Change in volume per atom and distance to the site's neighbours of point defects in crystals that contain tin from calculation

The table below lists 11 point defects in crystals that contain tin together with their change in volume per atom and distance to the site's neighbours, all of which were calculated with PET-MAD-S 1.6 in UPET 0.3.1.

| crystal | crystal structure | defect | change in volume (%) | mean distance to neighbours (Å) |
|---|---|---|---|---|
| Si3Sn5 | Cm | 10% C | -9.4 | 2.2954 |
| Si4GeSn3 | P2 | 16.7% As | -2.3 | 2.6077 |
| Si3Sn | P2/m | 16.7% P | -1.0 | 2.4781 |
| Cu3Au3Sn2 | Amm2 | 16.7% Ag | -0.4 | 2.9045 |
| Ge3Sn | P-4m2 | 16.7% Al | -0.3 | 2.5074 |
| SiGeSn2O8 | Imm2 | Sb-doped, cell of 48 atoms | -0.2 | 1.9798 |
| Sn2Pb3S5 | C2/m | P-doped, cell of 30 atoms | -0.2 | 2.8763 |
| SnPb5Se2S4 | Cm | Bi-doped, cell of 36 atoms | 0.1 | 2.9097 |
| Si2Ge3Sn5 | Cm | 11.1% Al | 0.2 | 2.5839 |
| SiSn | P-6m2 | 5.56% Pb | 0.6 | 2.7358 |
| Ni3Sn2S2 | R-3m | Se-doped, cell of 28 atoms | 0.9 | 2.2865 |

Comparing the change in volume per atom with the distance to the site's neighbours across the table, we find no consistent pattern connecting them. The two ends of the table in change in volume per atom are Se-doped Ni3Sn2S2, with 0.9 %, and Si3Sn5 with 10% C, with -9.4 %, the former having the largest change in volume per atom and the latter the smallest change in volume per atom.